Below are the density and volume per atom of 7 crystals of space group C2/m. We calculated them with PBE, using VASP. Unlike the other values, the mean atomic mass is simply worked out from the formula. Volumes from PBE tend to be a little too large. So the densities are a little too low.

```
crystal,density (g/cm³),mean atomic mass (u),volume per atom (Å³)
TbW2Si3,10.0,101.8,16.9
CdS2,4.1,58.8,23.6
ZrSb4S3,5.3,84.3,26.3
Al4GaRu2,5.7,54.3,15.8
Pd,11.6,106.4,15.2
Na,1.0,23.0,37.1
Ge2Sb2Se,5.0,93.6,30.8
```

Of all the crystals here, Pd has the highest density: 11.6 g/cm³. At the other end sits Na, with 1.0 g/cm³. Crystals with a higher density tend to have a smaller volume per atom. The rule is not strict. Compare TbW2Si3 and Al4GaRu2. TbW2Si3 has the higher density, 10.0 g/cm³ against 5.7 g/cm³. But its volume per atom, 16.9 Å³, is larger than the 15.8 Å³ of Al4GaRu2. Compare TbW2Si3 with Al4GaRu2. The first has more volume per atom but the higher density. The whole reason is its heavier atoms: 101.8 u on average, against 54.3 u. Density is mean atomic mass over volume per atom.